### Calculated change in volume per atom and distance to the site's neighbours of point defects in crystals that contain selenium

This table covers 14 point defects in crystals that contain selenium. For each crystal it gives the change in volume per atom and distance to the site's neighbours. The values come from calculations with LDA, run in CP2K.

| crystal | crystal structure | defect | change in volume (%) | mean distance to neighbours (Å) |
|---|---|---|---|---|
| SiSe2 | Ibam | Fe-doped, cell of 36 atoms | −1.548 | 2.311 |
| Se | P3_221 | 11.1% P | −3.951 | 2.312 |
| ZnSe | wurtzite | 5.56% Al, +2% biaxial strain in the (0001) plane | −0.122 | 2.455 |
| MoSeS | R3m | 8.33% Cl | −0.743 | 2.460 |
| Mo2TeSeS2 | P3m1 | Cl-doped, cell of 24 atoms | −0.868 | 2.499 |
| SnSeS | I4_1md | In-doped, cell of 24 atoms | −0.485 | 2.671 |
| TiSn3Se8 | P-3m1 | In-doped, cell of 36 atoms | −1.250 | 2.708 |
| Ge2SnTe2Se | P3m1 | As-doped, cell of 24 atoms | −1.577 | 2.752 |
| Al2TeSe | P3m1 | I-doped, cell of 32 atoms | −0.135 | 2.852 |
| GeSnSe2 | Pmc2_1 | 25% Sb, −0.5% biaxial strain in the (001) plane | 0.111 | 2.869 |
| Sb4Te3Se3 | P-1 | P-doped, cell of 30 atoms | −1.892 | 2.881 |
| Bi4Se3 | R-3m | 6.25% Pb | −0.269 | 2.999 |
| TlBiSe2 | R-3m | Hg-doped, +2% biaxial strain in the (0001) plane, cell of 28 atoms | −1.893 | 3.075 |
| Pb2SeS | P4/mmm | 10% I | 1.823 | 3.163 |

Sorting these crystals by change in volume per atom gives no clear pattern in the distance to the site's neighbours. The distance to the site's neighbours ranges from 2.311 Å for Fe-doped SiSe2 to 3.163 Å for Pb2SeS with 10% I.